The table below lists the maximum gap near the Fermi level and distance to the site's neighbours of 9 point defects in crystals that contain selenium, calculated with PBE in VASP.

| crystal | crystal structure | defect | max. gap near the Fermi level (eV) | mean distance to neighbours (Å) |
|---|---|---|---|---|
| Ga2CdSe4 | I-4 | 25% Si, −0.5% biaxial strain in the (001) plane | 1.261 | 2.3406 |
| CdPb2SeS2 | P3m1 | Bi-doped, cell of 24 atoms | 0.635 | 2.9209 |
| Mg5ZnSe6 | Cmmm | 8.33% Br | 0.740 | 2.8960 |
| GaInSe2 | – | Pb-doped, sheet, cell of 36 atoms | 0.947 | 2.8202 |
| GaTlSeS | – | 25% Cd, sheet | 0.519 | 2.6434 |
| HfSeS | – | 8.33% Bi, sheet | 1.019 | 2.8446 |
| Se | P3_121 | P-doped, cell of 27 atoms | 0.468 | 2.3486 |
| Hf3Se2S4 | – | P-doped, sheet, cell of 27 atoms | 0.763 | 2.5411 |
| Pb2TeSe | R-3m | P-doped, cell of 28 atoms | 0.543 | 2.9602 |

At the two ends of the distance to the site's neighbours range stand P-doped Pb2TeSe, at the top with 2.9602 Å, and Ga2CdSe4 with 25% Si, at the bottom with 2.3406 Å. Knowing the maximum gap near the Fermi level of a crystal in this set tells us little about its distance to the site's neighbours.